# Calculated band gaps of crystals that contain oxygen

Below are band gaps of 14 crystals that contain oxygen, calculated with G0W0@PBE using VASP 6.6.1. The crystal structures were relaxed beforehand with PBEsol. The column of mean atomic mass is taken from the formulas alone.

| crystal | structure | mean atomic mass (u) | band gap (eV) |
|---|---|---|---|
| Na2TiMoO6 | R3 | 28.6 | 3.3 |
| LiCoO2 | P6_3mc | 24.5 | 2.1 |
| CdAs2O6 | P-31m | 39.8 | 4.0 |
| ScAlO3 | P3m1 | 24.0 | 5.5 |
| GaPN2O | Cm | 28.9 | 5.9 |
| Y2Si2O7 | C2/m | 31.5 | 7.0 |
| ScBO3 | R-3c | 20.8 | 7.0 |
| ScAlO3 | R-3 | 24.0 | 7.1 |
| TiSi2SnO8 | P3 | 29.2 | 6.4 |
| ZrHf3O8 | P-4m2 | 62.9 | 6.0 |
| TiO2 | fluorite | 26.6 | 2.3 |
| Sr2ZrTiO6 | Fm-3m | 41.0 | 4.1 |
| ZnBe3O4 | I-42m | 19.6 | 6.8 |
| Sr2HfSnO6 | Fm-3m | 56.8 | 5.7 |

In this table, band gap and mean atomic mass show no clear relation. For the 4 entries that contain titanium, the mean band gap comes to 4.0 eV, while the rest come to 5.7 eV. Whether each of these crystals can be made is not settled by such calculations, and some of them exist only on paper.